Lattice parameter a and lattice parameter b of crystals of space group Cmcm that contain rhenium

The table below lists 7 crystals of space group Cmcm that contain rhenium with their lattice parameter a and lattice parameter b, all calculated with r2SCAN in VASP.

```json
[
  {"crystal": "Re3C", "a (Å)": 2.79, "b (Å)": 9.270},
  {"crystal": "GaRe3", "a (Å)": 2.81, "b (Å)": 11.345},
  {"crystal": "AlRe3", "a (Å)": 2.82, "b (Å)": 10.996},
  {"crystal": "Re3B", "a (Å)": 2.90, "b (Å)": 9.353},
  {"crystal": "ReB", "a (Å)": 2.99, "b (Å)": 9.113},
  {"crystal": "YRe2SiC", "a (Å)": 3.94, "b (Å)": 10.860},
  {"crystal": "YRe2GeC", "a (Å)": 3.98, "b (Å)": 10.862}
]
```

Sorting by lattice parameter a does not put the lattice parameter b in any recognizable order. Re3C and GaRe3 have nearly the same lattice parameter a (2.79 Å and 2.81 Å), but clearly different lattice parameters b: 9.270 Å and 11.345 Å.

The extremes of the lattice parameter a are YRe2GeC at 3.98 Å and Re3C at 2.79 Å. Averaged over the 3 entries that contain carbon, the lattice parameter a is 3.57 Å. The remaining crystals average 2.88 Å.